This page collects the density of states near the Fermi level and Fermi velocity of 13 crystals of space group P3m1, as calculated with LDA (VWN) in FLEUR. Before these calculations, all structures had been relaxed using PBE+D3(BJ). No calculation is needed for the mean atomic mass, which is fixed by the chemical formula. These results say nothing about whether every crystal here can actually be made. Some are known only from calculations.

| crystal | mean atomic mass (u) | DOS within 0.2 eV of the Fermi level (states/eV per atom) | mean Fermi velocity (×10⁵ m/s) |
|---|---|---|---|
| CdHgAsCl | 105.8 | 0.162 | 3.699 |
| Be2BiBr | 76.7 | 0.179 | 3.094 |
| Zn2BiBr | 104.9 | 0.183 | 4.306 |
| HfTeS | 112.7 | 0.245 | 4.011 |
| TiTeSe | 84.8 | 0.438 | 3.811 |
| AuBiPF | 114.0 | 0.517 | 5.261 |
| SnTeSe | 108.4 | 0.526 | 7.178 |
| AuSbPF | 92.2 | 0.530 | 5.062 |
| NbBiBr | 127.3 | 0.650 | 3.852 |
| NbSbBr | 98.2 | 0.661 | 3.679 |
| NbAsBr | 82.6 | 0.716 | 3.625 |
| NbPBr | 67.9 | 0.896 | 2.954 |
| VAsBr | 68.6 | 1.058 | 2.217 |

Broadly speaking, crystals whose Fermi velocity is higher mostly have a higher mean atomic mass too. Comparing SnTeSe and NbBiBr shows an exception. The Fermi velocity is higher for SnTeSe (7.178 ×10⁵ m/s) than for NbBiBr (3.852 ×10⁵ m/s). The mean atomic mass, however, is lower for SnTeSe (108.4 u) than for NbBiBr (127.3 u).